For 14 chlorine-doped crystals that contain sulfur, the substitution energy, distance to the site's neighbours and change in volume per atom were calculated with PET-OMat-S. The calculations were run in UPET, and the results are collected in the table.

| crystal | crystal structure | defect | substitution energy (eV) | mean distance to neighbours (Å) | change in volume (%) |
|---|---|---|---|---|---|
| Mg2Zn2BeS5 | R3m | Cl-doped, cell of 40 atoms | 0.72 | 2.50 | 0.2 |
| Zn3SeS2 | Cm | Cl-doped, cell of 36 atoms | 0.26 | 2.62 | 0.3 |
| PtS | P4_2/mmc | Cl-doped, cell of 32 atoms | 1.18 | 2.41 | 0.5 |
| Mg2Zn2SeS3 | P3m1 | Cl-doped, +1.6% biaxial strain in the (0001) plane, cell of 32 atoms | 0.44 | 2.67 | 0.5 |
| Hg2SeS | P3m1 | Cl-doped, cell of 36 atoms | −0.83 | 2.97 | 0.6 |
| Cd4TeSeS2 | Pmm2 | Cl-doped, cell of 32 atoms | −0.27 | 2.86 | 0.6 |
| CrCuS2 | R3m | Cl-doped, cell of 28 atoms | 0.22 | 2.45 | 1.0 |
| MgPbSeS | R3m | Cl-doped, cell of 28 atoms | −0.42 | 2.73 | 1.1 |
| IrSbS | Pmn2_1 | Cl-doped, cell of 24 atoms | 0.85 | 2.64 | 1.4 |
| CdHg2Se2S | Cmc2_1 | Cl-doped, cell of 36 atoms | −0.86 | 2.94 | 1.6 |
| CuAsS | Pnma | Cl-doped, cell of 24 atoms | 0.15 | 2.56 | 1.9 |
| CdHgTeS | P-4m2 | Cl-doped, cell of 32 atoms | −0.83 | 3.03 | 2.0 |
| Zn2Cd2HgS5 | R3m | Cl-doped, cell of 30 atoms | −0.05 | 2.87 | 2.3 |
| K2S | antifluorite | Cl-doped, cell of 24 atoms | −0.25 | 3.41 | 2.6 |

Distance to the site's neighbours and substitution energy tend to run in opposite directions: where the distance to the site's neighbours is larger, the substitution energy is mostly lower. This does not hold for every pair. Cl-doped IrSbS has a larger distance to the site's neighbours than Cl-doped CrCuS2 (2.64 Å against 2.45 Å), but a higher substitution energy (0.85 eV against 0.22 eV).

Likewise, Cl-doped Mg2Zn2SeS3 is found to have a larger distance to the site's neighbours than Cl-doped CuAsS (2.67 Å and 2.56 Å, respectively), yet a substitution energy that is higher (0.44 eV and 0.15 eV). Among the listed crystals, the distance to the site's neighbours is largest for Cl-doped K2S, at 3.41 Å, and smallest for Cl-doped PtS, at 2.41 Å. A mean distance to the site's neighbours of 2.95 Å is found for the 4 crystals that contain mercury, compared with 2.69 Å for the rest.

The energies listed are for neutral defects. Atoms removed or added are exchanged with the pure elements.